The table below lists the mean nearest-neighbour distance, density and elastic constant C12 of 13 crystals of two elements, calculated with r2SCAN+D3(BJ)-ATM in the unnamed plane-wave code.

```
crystal             mean nearest-neighbour distance (Å)  density (g/cm³)  C12 (GPa)
VO2 (rutile)                                     1.9071            4.746        238
SiO2 (rutile)                                    1.7582            4.291        211
Al2O3 (R-3c)                                     1.8523            4.009        165
ZrN (rock salt)                                  2.2883            7.292        119
SnO (P4/nmm)                                     2.2180            6.441         95
AlP (wurtzite)                                   2.3624            2.363         64
RuSe2 (Pa-3)                                     2.4718            8.161         59
InP (zinc blende)                                2.5484            4.750         56
InSb (zinc blende)                               2.8260            5.653         35
ZnCl2 (R-3m)                                     2.4564            3.550         33
MgTe (rock salt)                                 2.9578            4.874         27
GaSe (P6_3/mmc)                                  2.4447            4.984         26
InSe (R3m)                                       2.6452            5.408         23
```

Of the crystals in the table, VO2 has the highest elastic constant C12 (238 GPa) and InSe the lowest (23 GPa). A larger mean nearest-neighbour distance generally goes together with a lower elastic constant C12 in this table.

InP and GaSe run against this tendency. InP has the larger mean nearest-neighbour distance of the two (2.5484 Å against 2.4447 Å), yet its elastic constant C12 is higher (56 GPa against 26 GPa). Of the crystals in the table, 4 contain oxygen. Their mean elastic constant C12 is 177 GPa, while that of the other crystals is 49 GPa.